## Computed values of mean nearest-neighbour distance, effective electron mass and effective hole mass: crystals that contain aluminium

This table contains calculated mean nearest-neighbour distance, effective electron mass and effective hole mass for 7 crystals that contain aluminium. Method: r2SCAN. Program: VASP 6.6.1. Unlike the other quantities, the mean atomic mass requires no calculation beyond the formula.

```
crystal,mean atomic mass (u),mean nearest-neighbour distance (Å),electron mass (mₑ),hole mass (mₑ)
Al3Ga2BN6 (P31m),26.3,1.773,0.30,0.59
Al6As5N (P31m),45.9,2.223,0.17,0.34
AlGa3TlP5 (R3m),59.5,2.378,0.12,0.27
Al3InBP5 (Cm),36.1,2.235,0.43,0.34
ScAlN2 (Pca2_1),25.0,1.941,0.78,0.75
AlGa4In3P8 (Pm),56.1,2.393,0.15,0.25
Al2CO (I-42d),20.5,1.922,0.38,1.31
```

The table shows a tendency for the mean nearest-neighbour distance to be smaller in crystals whose effective hole mass is larger. An exception is ScAlN2: its effective hole mass is larger than that of Al3Ga2BN6 (0.75 mₑ against 0.59 mₑ), but its mean nearest-neighbour distance is larger (1.941 Å against 1.773 Å). Of all entries, AlGa4In3P8 has the largest mean nearest-neighbour distance, 2.393 Å, and Al3Ga2BN6 the smallest mean nearest-neighbour distance, 1.773 Å.